**Results for change in volume per atom, distance to the site's neighbours and substitution energy of zinc-doped crystals**

The change in volume per atom, distance to the site's neighbours and substitution energy of 8 zinc-doped crystals were calculated with PET-OMat-S by means of UPET 0.3.1. The values are reported in the table below.

```
crystal      crystal structure                      defect  change in volume (%)  mean distance to neighbours (Å)  substitution energy (eV)
In3Ag5                   P-3m1  Zn-doped, cell of 32 atoms                -0.432                            2.965                      -0.1
In2Si2O7                  C2/m  Zn-doped, cell of 33 atoms                -0.717                            2.169                       2.1
ScGaCu2O4                P-3m1  Zn-doped, cell of 32 atoms                 0.877                            2.147                       1.2
NaAuTe                P6_3/mmc  Zn-doped, cell of 24 atoms                -0.845                            2.745                       0.0
CoNiSi4                   R-3m  Zn-doped, cell of 24 atoms                 1.302                            2.565                       0.7
Al3Ga2InAs6                 Pm  Zn-doped, cell of 24 atoms                -0.286                            2.485                       0.5
GaInSe3                    R32  Zn-doped, cell of 30 atoms                -0.103                            2.709                       0.3
LiAg                      R-3m  Zn-doped, cell of 32 atoms                -0.131                            2.843                       0.0
```

Among the crystals listed, Zn-doped In3Ag5 has the largest distance to the site's neighbours, at 2.965 Å, whereas the smallest distance to the site's neighbours, 2.147 Å, belongs to Zn-doped ScGaCu2O4. A tendency is seen for the distance to the site's neighbours to decrease as the substitution energy increases: crystals with a higher substitution energy mostly show a smaller distance to the site's neighbours. Comparison of Zn-doped In2Si2O7 with Zn-doped ScGaCu2O4 shows a departure from this pattern. The substitution energy of Zn-doped In2Si2O7 is higher (2.1 eV compared with 1.2 eV), whereas its distance to the site's neighbours is larger (2.169 Å compared with 2.147 Å). Only neutral defects are considered, and the atoms added or removed are exchanged with the pure elements.